Comparing copper-doped crystals by change in volume per atom and distance to the site's neighbours

This page gives calculated change in volume per atom and distance to the site's neighbours for 7 copper-doped crystals. The calculations were done in GPAW 26.7.0 at the PBE level.

```
crystal  crystal structure                      defect  change in volume (%)  mean distance to neighbours (Å)
MgAl2Ir            Heusler  Cu-doped, cell of 32 atoms                -0.907                            2.583
NbSiAs              P4/nmm  Cu-doped, cell of 24 atoms                -0.208                            2.565
KPt2Se3               R-3m  Cu-doped, cell of 24 atoms                -0.603                            2.549
CoSi2             fluorite  Cu-doped, cell of 24 atoms                 1.236                            2.410
CoF2              P4_2/mnm  Cu-doped, cell of 24 atoms                -0.234                            2.120
BePdF6                 R-3  Cu-doped, cell of 32 atoms                -0.091                            1.968
AlAgO2                R-3m  Cu-doped, cell of 28 atoms                -1.439                            1.966
```

In this table the distance to the site's neighbours and the change in volume per atom do not seem to be related in any clear way. With a distance to the site's neighbours of 1.968 Å for Cu-doped BePdF6 and 1.966 Å for Cu-doped AlAgO2, the two are almost equal there, yet the change in volume per atom is -0.091 % against -1.439 %. In terms of change in volume per atom, Cu-doped AlAgO2 sits at the low end with -1.439 % and Cu-doped CoSi2 at the high end with 1.236 %.